This memo reports density of states near the Fermi level, band gap and density for 10 crystals that contain barium. All values come from r2SCAN calculations in the unnamed code.

\begin{tabular}{lrrrr}
\hline
crystal & structure & DOS within 0.2 eV of the Fermi level (states/eV per atom) & band gap (eV) & density (g/cm³) \\
\hline
BaCuTe2 & P4/nmm & 0.21 & 0.0 & 6.09 \\
BaSrOsO4 & I4mm & 0.42 & 0.0 & 7.85 \\
BaSb2 & P2\_1/m & 0.10 & 0.0 & 5.82 \\
Ba2TaBiO6 & P4/mmm & 0.09 & 0.0 & 7.97 \\
Ba2AuPtAs2 & P-6m2 & 0.29 & 0.0 & 8.43 \\
BaAg2Ge2 & I4/mmm & 0.35 & 0.0 & 7.20 \\
Ba2LiRuO6 & Fm-3m & 0.58 & 0.0 & 6.08 \\
BaTaO3 & cubic perovskite & 0.23 & 0.0 & 8.88 \\
BaSrHfNbO6 & F-43m & 0.23 & 0.0 & 7.09 \\
BaPdS2O & Cmcm & 0.44 & 0.0 & 5.29 \\
\hline
\end{tabular}

The density ranges from 5.29 g/cm³ for BaPdS2O up to 8.88 g/cm³ for BaTaO3. The density of states near the Fermi level gives no useful indication of the density here.